Band gap and ionisation energy were calculated for 7 single layers with PBEsol in ABINIT and are collected below. Relaxation was done separately, with PBE.

```
crystal  band gap (eV)  ionisation energy (eV)
Bi2Te3            1.01                    5.35
BN                4.60                    5.90
AlN               2.93                    5.41
CuBr              1.51                    5.26
InI               2.07                    4.94
GaN               2.16                    5.41
WMoTe4            1.07                    4.82
```

Crystals with a higher ionisation energy mostly have a larger band gap as well. Bi2Te3 and InI go against the trend. Ionisation energy: 5.35 eV and 4.94 eV. Band gap: 1.01 eV and 2.07 eV, so the band gap of Bi2Te3 is smaller.